## Calculated band gap and effective electron mass for crystals that contain zirconium

For 8 crystals that contain zirconium, the table gives the band gap and effective electron mass as calculated with LAK in VASP. Structures come from an earlier relaxation with r2SCAN. The mean atomic mass column is derived from the formula, not computed.

```json
[
  {"crystal": "ZrSi2O6", "structure": "C222", "band gap (eV)": 5.14, "mean atomic mass (u)": 27, "electron mass (mₑ)": 0.57},
  {"crystal": "SrZrAl2O6", "structure": "I-42m", "band gap (eV)": 3.32, "mean atomic mass (u)": 33, "electron mass (mₑ)": 1.24},
  {"crystal": "ZrGe3O8", "structure": "Immm", "band gap (eV)": 2.62, "mean atomic mass (u)": 36, "electron mass (mₑ)": 0.31},
  {"crystal": "BaCaZr2O6", "structure": "P4/mmm", "band gap (eV)": 3.96, "mean atomic mass (u)": 46, "electron mass (mₑ)": 0.54},
  {"crystal": "BaSrZrTiO6", "structure": "Pmm2", "band gap (eV)": 2.93, "mean atomic mass (u)": 46, "electron mass (mₑ)": 2.25},
  {"crystal": "ZrWO5", "structure": "I4mm", "band gap (eV)": 1.90, "mean atomic mass (u)": 51, "electron mass (mₑ)": 0.49},
  {"crystal": "ZrTi3Co4Sb4", "structure": "P-43m", "band gap (eV)": 1.24, "mean atomic mass (u)": 80, "electron mass (mₑ)": 1.97},
  {"crystal": "ZrSe2", "structure": "Pca2_1", "band gap (eV)": 1.08, "mean atomic mass (u)": 83, "electron mass (mₑ)": 1.23}
]
```

Where the band gap is larger, the mean atomic mass is usually lower. One exception is BaCaZr2O6 compared with ZrGe3O8: a larger band gap (3.96 eV against 2.62 eV), but a higher mean atomic mass (46 u against 36 u).